# Comparing point defects in crystals that contain tin by distance to the site's neighbours and change in volume per atom

Here we look at 8 point defects in crystals that contain tin. For each one, the table gives the distance to the site's neighbours and change in volume per atom as calculated with SevenNet-0 using SevenNet.

```
crystal   crystal structure                      defect  mean distance to neighbours (Å)  change in volume (%)
SnO2                 rutile                    6.25% Se                           2.4840                   6.4
SiGeSn2                 R3m                    14.3% Sb                           2.7601                   2.7
Pt2Sn3             P6_3/mmc                    16.7% Bi                           3.0017                   2.5
SiSn6O8               F-43m                    8.33% Bi                           2.1530                   0.7
Si7SnC8                 R3m                     4.76% P                           1.8770                   0.0
Nb3Sn                 Pm-3n  Ta-doped, cell of 32 atoms                           3.0960                   0.0
Cs2SnCl6              Fm-3m  Sr-doped, cell of 36 atoms                           3.5423                  -0.7
SiGe2Sn               P-4m2                       25% B                           2.1555                  -4.8
```

Comparing change in volume per atom and distance to the site's neighbours in this table, no clear relation between the two appears. The largest distance to the site's neighbours belongs to Sr-doped Cs2SnCl6, at 3.5423 Å. At the other end sits Si7SnC8 with 4.76% P, whose distance to the site's neighbours of 1.8770 Å is the smallest in the table.